Calculated electron affinity and minimum direct gap for films that contain aluminium

The table below lists the electron affinity and minimum direct gap of 9 films that contain aluminium, all calculated with SCAN in VASP. The crystal structures were relaxed with PBEsol beforehand.

```
crystal           crystal structure                    film  electron affinity (eV)  minimum direct gap (eV)
AlCoO3(10-11)                   R-3                   7.9 Å                   5.518                    1.086
AlIn2Cu3O6(100)                C2/m                  21.1 Å                   5.487                    0.444
AlGaIn2N4(11-20)                R3m                   5.0 Å                   4.471                    0.751
Al6SbAs5(10-10)                P31m                  12.2 Å                   3.845                    1.713
Sc2AlGaN4(110)               P4/mmm                   8.7 Å                   3.128                    0.766
AlN(10-10)                 wurtzite                   5.4 Å                   2.915                    3.120
ScAlGaN3(110)                  I4mm                   8.6 Å                   2.367                    1.908
Al3GaO6(0001)                     –  9 Å, Ga at the surface                   2.158                    4.513
ScAlN2(110)                  P4/mmm                   6.4 Å                   2.059                    1.678
```

The minimum direct gap runs from 0.444 eV for AlIn2Cu3O6(100) up to 4.513 eV for Al3GaO6(0001). Electron affinity and minimum direct gap tend to move in opposite directions here. The crystals with a larger electron affinity mostly show a smaller minimum direct gap. Compare AlN(10-10) and ScAlN2(110): AlN(10-10) has an electron affinity of 2.915 eV and ScAlN2(110) one of 2.059 eV, so AlN(10-10) has the larger electron affinity. Its minimum direct gap is larger, though: 3.120 eV for AlN(10-10), 1.678 eV for ScAlN2(110).